# Band gap, effective hole mass, effective electron mass and formation energy of crystals that contain indium: calculated values

This table collects band gap, effective hole mass, effective electron mass and formation energy for 7 crystals that contain indium, all obtained from r2SCAN calculations in GPAW 26.7.0.

<table>
<tr><th>crystal</th><th>band gap (eV)</th><th>hole mass (mₑ)</th><th>electron mass (mₑ)</th><th>formation energy (eV/atom)</th></tr>
<tr><td>Y2In3BN6 (Cm)</td><td>0.88</td><td>1.1</td><td>0.243</td><td>-0.557</td></tr>
<tr><td>Ba2YInSe5 (Cmc2_1)</td><td>1.62</td><td>0.6</td><td>0.250</td><td>-1.925</td></tr>
<tr><td>Al5InP4N2 (Pm)</td><td>0.87</td><td>0.4</td><td>0.250</td><td>-0.689</td></tr>
<tr><td>Ga2In2Te3Se (Fmm2)</td><td>0.44</td><td>0.3</td><td>0.197</td><td>-0.299</td></tr>
<tr><td>Al2In3As3P2 (Cm)</td><td>1.34</td><td>0.2</td><td>0.094</td><td>-0.497</td></tr>
<tr><td>Al2Ga3InAs6 (Pm)</td><td>1.07</td><td>0.2</td><td>0.078</td><td>-0.490</td></tr>
<tr><td>AlGa2In2SbAs4 (Cm)</td><td>0.65</td><td>0.1</td><td>0.047</td><td>-0.405</td></tr>
</table>

Ba2YInSe5 has the largest band gap in the table, 1.62 eV, and Ga2In2Te3Se the smallest, 0.44 eV. Sorting by band gap shows a tendency: a larger band gap is usually paired with a lower formation energy. Al2In3As3P2 departs from the tendency relative to Al5InP4N2: a larger band gap (1.34 eV against 0.87 eV) with a higher formation energy (-0.497 eV/atom against -0.689 eV/atom). Mean band gap: 0.72 eV for the 3 crystals that contain gallium, 1.18 eV for the rest.